# Table of minimum direct gaps for crystals that contain sodium

Calculations with LDA in SIESTA gave the minimum direct gaps shown here. The table contains 10 crystals that contain sodium. The structures used here come from an earlier relaxation with r2SCAN. Unlike the other columns, the mean atomic mass is fixed by the formula.

```json
[
  {"crystal": "NaSbO3 (Pnma)", "mean atomic mass (u)": 38.55, "minimum direct gap (eV)": 1.4},
  {"crystal": "Na3BiO4 (I-42m)", "mean atomic mass (u)": 42.74, "minimum direct gap (eV)": 1.6},
  {"crystal": "Na3LiO2 (Pn-3m)", "mean atomic mass (u)": 17.98, "minimum direct gap (eV)": 2.5},
  {"crystal": "Na2ZnSiO4 (C222_1)", "mean atomic mass (u)": 25.43, "minimum direct gap (eV)": 3.4},
  {"crystal": "Na2MgSiO4 (C222_1)", "mean atomic mass (u)": 20.30, "minimum direct gap (eV)": 3.7},
  {"crystal": "NaPO3 (R-3c)", "mean atomic mass (u)": 20.39, "minimum direct gap (eV)": 3.7},
  {"crystal": "KNa2InF6 (Fm-3m)", "mean atomic mass (u)": 31.39, "minimum direct gap (eV)": 4.4},
  {"crystal": "Cs2NaAlF6 (Fm-3m)", "mean atomic mass (u)": 42.98, "minimum direct gap (eV)": 6.7},
  {"crystal": "Rb2NaAlF6 (Fm-3m)", "mean atomic mass (u)": 33.49, "minimum direct gap (eV)": 6.8},
  {"crystal": "K2NaAlF6 (Fm-3m)", "mean atomic mass (u)": 24.22, "minimum direct gap (eV)": 6.9}
]
```

No clear link between the minimum direct gap and the mean atomic mass appears in these data. In the series K2NaAlF6 6.9 eV, Rb2NaAlF6 6.8 eV, Cs2NaAlF6 6.7 eV, only one element changes, moving down its group. The minimum direct gap decreases every time. K2NaAlF6 has the largest minimum direct gap, with 6.9 eV. NaSbO3 has the smallest, with 1.4 eV. The mean minimum direct gap is 6.8 eV for the 3 crystals that contain aluminium. It is 3.0 eV for the remaining crystals.

Not every crystal listed here is known to be synthesizable. Some exist only as calculated structures.